This step of the workflow collects the surface energy and work function of 11 films with (11-20) faces, each calculated with PBEsol using GPAW.

```
crystal          crystal structure    film  surface energy (J/m²)  work function (eV)
NiTeSe(11-20)                 P3m1   5.6 Å                    0.8               4.942
NiSi2(11-20)                 P-3m1   5.7 Å                    1.2               4.597
Ge3C(11-20)                   P3m1   9.0 Å                    0.5               4.490
CuAuSn2(11-20)               P-6m2  10.6 Å                    0.9               4.399
TiAs(11-20)               P6_3/mmc   5.4 Å                    1.6               4.347
Al2Ni(11-20)                 P-3m1  11.1 Å                    1.6               4.321
TaC(11-20)                 WC type   7.6 Å                    2.9               4.047
TaMoCN(11-20)                 P3m1   7.3 Å                    3.0               3.913
TaNbC2(11-20)                P-6m2   6.0 Å                    2.8               3.837
ZrSiC2(11-20)                 P3m1   5.0 Å                    1.8               3.565
KAgMo2C2(11-20)              P-6m2   4.7 Å                    1.3               3.224
```

The two ends of the work function column are NiTeSe(11-20), whose value of 4.942 eV is the largest, and KAgMo2C2(11-20), whose value of 3.224 eV is the smallest. As a general tendency, the surface energy and the work function move in opposite directions: crystals whose surface energy is higher usually have a smaller work function. One exception is TaC(11-20) compared with KAgMo2C2(11-20): its surface energy is higher, 2.9 J/m² against 1.3 J/m², but its work function of 4.047 eV is larger than the 3.224 eV of KAgMo2C2(11-20). Among the crystals, 6 contain carbon. Their mean work function is 3.846 eV, compared with 4.521 eV for the remaining ones.